Listed below are 7 crystals of space group R-3m with their minimum direct gaps, as obtained from LDA calculations in FLEUR. All structures had been relaxed with HSE06+D3 before these calculations. Mean atomic mass: obtained from the formula, not computed.

```
crystal   minimum direct gap (eV)  mean atomic mass (u)
P                           2.950                    31
GaS                         1.416                    51
MgAl2Se4                    1.003                    56
InS                         0.615                    73
GaSe                        0.646                    74
PdPt3S8                     0.560                    79
As2Te2Se                    0.426                    97
```

Crystals with a higher mean atomic mass tend to have a smaller minimum direct gap. An exception is GaSe: its mean atomic mass is higher than that of InS (74 u against 73 u), but its minimum direct gap is larger (0.646 eV against 0.615 eV).